Density of states near the Fermi level, defect formation energy and maximum shift of a host atom of copper interstitials

The table holds calculated density of states near the Fermi level, defect formation energy and maximum shift of a host atom of 7 copper interstitials. Method: PBE. Program: VASP.

```
crystal,crystal structure,defect,DOS within 0.4 eV of the Fermi level (states/eV per atom),defect formation energy (eV),max. shift of a host atom (Å)
Al3CuPt,P-3m1,"Cu interstitial, cell of 31 atoms",0.224,0.079,0.1
Sc2CO,P-6m2,"Cu interstitial, cell of 33 atoms",0.108,1.086,0.2
Ga4P3N,P-43m,"Cu interstitial, cell of 33 atoms",0.085,1.239,0.1
ReWO6,P4/mmm,"Cu interstitial, cell of 33 atoms",0.256,1.280,0.0
TaWSi2C4,P3m1,"Cu interstitial, cell of 33 atoms",0.326,2.109,0.3
MoSi2C3,P3m1,"Cu interstitial, cell of 25 atoms",0.315,2.847,0.1
Cu,fcc,"Cu interstitial, cell of 28 atoms",0.314,4.537,0.3
```

The Cu interstitial in Cu has the highest defect formation energy in the table, 4.537 eV. The lowest defect formation energy belongs to the Cu interstitial in Al3CuPt, with 0.079 eV. A higher density of states near the Fermi level mostly goes with a higher defect formation energy. The Cu interstitial in Al3CuPt does not follow this. Its density of states near the Fermi level is higher than that of the Cu interstitial in Ga4P3N, 0.224 states/eV per atom against 0.085 states/eV per atom. Yet its defect formation energy is lower: 0.079 eV against 1.239 eV.

The defects carry no charge. Their energies assume atoms are exchanged with the pure elements.